Using CP2K 2026.2 at the PBE+D3 level, we computed the minimum direct gap, ionisation energy and electron affinity of 10 films that contain nitrogen. The table collects these results. The structures used here were not relaxed with the same method: they had been relaxed with PBE beforehand.

| crystal | crystal structure | film | minimum direct gap (eV) | ionisation energy (eV) | electron affinity (eV) |
|---|---|---|---|---|---|
| Ge3N4(0001) | P6_3/m | 7.8 Å | 0.607 | 5.9 | 5.29 |
| Si2CN4(100) | Aea2 | 5.5 Å | 3.694 | 6.6 | 3.01 |
| In2PN(11-20) | P3m1 | 5.8 Å | 0.639 | 5.3 | 4.70 |
| GaInAsN(11-20) | R3m | 3.7 Å | 1.515 | 5.1 | 3.84 |
| Al4InN5(10-10) | – | 14 Å, In at the surface | 0.751 | 4.7 | 3.94 |
| AlGaInN3(11-20) | P3m1 | 8.2 Å | 0.915 | 5.2 | 4.36 |
| InN(11-20) | wurtzite | 5.4 Å | 0.373 | 5.2 | 4.83 |
| Ca2NF(11-20) | R-3m | 7.1 Å | 1.020 | 2.9 | 1.87 |
| GaAl3N4(11-20) | P3m1 | 4.7 Å | 1.794 | 5.5 | 3.66 |
| AlN(110) | zinc blende | 15.6 Å | 2.868 | 5.7 | 2.89 |

Crystals with a larger minimum direct gap mostly have a smaller electron affinity, although this is a tendency rather than a strict rule. Compare Si2CN4(100) with Ca2NF(11-20). Although Si2CN4(100) has the larger minimum direct gap of the two (3.694 eV against 1.020 eV), its electron affinity of 3.01 eV is larger than the 1.87 eV of Ca2NF(11-20). Averaged over the 5 crystals that contain indium, the minimum direct gap is 0.839 eV. For the remaining crystals the average is 1.997 eV. No crystal in the table exceeds Si2CN4(100) in minimum direct gap (3.694 eV), and none falls below InN(11-20) (0.373 eV).